The table lists distance to the site's neighbours and change in volume per atom for 14 point defects in crystals that contain selenium, all calculated with Stillinger-Weber in LAMMPS 22 Jul 2025.

| crystal | crystal structure | defect | mean distance to neighbours (Å) | change in volume (%) |
|---|---|---|---|---|
| ZnCdSe2 | P3m1 | Te-doped, cell of 36 atoms | 2.6719 | 1.254 |
| Zn3Hg2Se5 | R3m | Cd-doped, cell of 30 atoms | 2.6075 | 1.321 |
| Zn2Cd2SeS3 | R3m | Hg-doped, cell of 48 atoms | 2.5114 | 0.059 |
| Cd6TeSe5 | R3 | Hg-doped, cell of 24 atoms | 2.6663 | 0.081 |
| CdHg2Se2S | Cmc2_1 | Te-doped, cell of 36 atoms | 2.7391 | 1.739 |
| ZnCdSeS | R3m | Te-doped, cell of 28 atoms | 2.6501 | 1.622 |
| Cd8Te3Se5 | Cm | S-doped, cell of 32 atoms | 2.5849 | -0.663 |
| Cd4TeSe3 | Cm | S-doped, cell of 32 atoms | 2.5791 | -0.660 |
| Zn4CdSe5 | R3m | S-doped, cell of 30 atoms | 2.4515 | -0.735 |
| Zn2TeSe | P-4m2 | S-doped, cell of 32 atoms | 2.4012 | -2.086 |
| Cd3TeSe2 | P6_3mc | Zn-doped, cell of 36 atoms | 2.5197 | -1.122 |
| Cd3SeS2 | Imm2 | Te-doped, cell of 30 atoms | 2.7253 | 2.181 |
| HgCdSe2 | P3m1 | Zn-doped, cell of 32 atoms | 2.5062 | -1.180 |
| Zn4TeSe3 | P-43m | S-doped, cell of 32 atoms | 2.3832 | -2.370 |

The largest change in volume per atom in the table is that of Te-doped Cd3SeS2 (2.181 %), the smallest that of S-doped Zn4TeSe3 (-2.370 %). There is a general tendency here for a larger change in volume per atom to go with a larger distance to the site's neighbours. Compare Cd-doped Zn3Hg2Se5 with Hg-doped Cd6TeSe5: Cd-doped Zn3Hg2Se5 has the larger change in volume per atom (1.321 % against 0.081 %) but the smaller distance to the site's neighbours (2.6075 Å against 2.6663 Å). Hg-doped Zn2Cd2SeS3 and S-doped Cd8Te3Se5 likewise break the pattern. Although the change in volume per atom of Hg-doped Zn2Cd2SeS3 is larger (0.059 % against -0.663 %), its distance to the site's neighbours is smaller (2.5114 Å against 2.5849 Å). The 4 crystals that contain sulfur have a mean change in volume per atom of 1.400 %, the others one of -0.616 %.